Each row is one of 8 films with (10-10) faces. The columns give the surface energy and work function. These were calculated in GPAW 26.7.0 with r2SCAN.

| crystal | crystal structure | film | surface energy (J/m²) | work function (eV) |
|---|---|---|---|---|
| Ta2NbC3(10-10) | P-3m1 | 10.9 Å | 3.35 | 4.22 |
| ZrTi2N3(10-10) | P-3m1 | 10.6 Å | 2.63 | 4.01 |
| Nb2Al3Ni(10-10) | P6_3/mmc | 8.9 Å | 2.23 | 4.07 |
| RhPb(10-10) | P6/mmm | 16.4 Å | 1.09 | 4.08 |
| Al(10-10) | hcp | 7.4 Å | 0.87 | 4.24 |
| ZnGaAu(10-10) | P-62m | 6.3 Å | 0.86 | 4.46 |
| AlInAs2(10-10) | P-3m1 | 6.7 Å | 0.57 | 5.23 |
| Sr(10-10) | hcp | 7.2 Å | 0.38 | 2.57 |

The surface energy is highest for Ta2NbC3(10-10) (3.35 J/m²) and lowest for Sr(10-10) (0.38 J/m²). The work function varies without a clear pattern as the surface energy changes.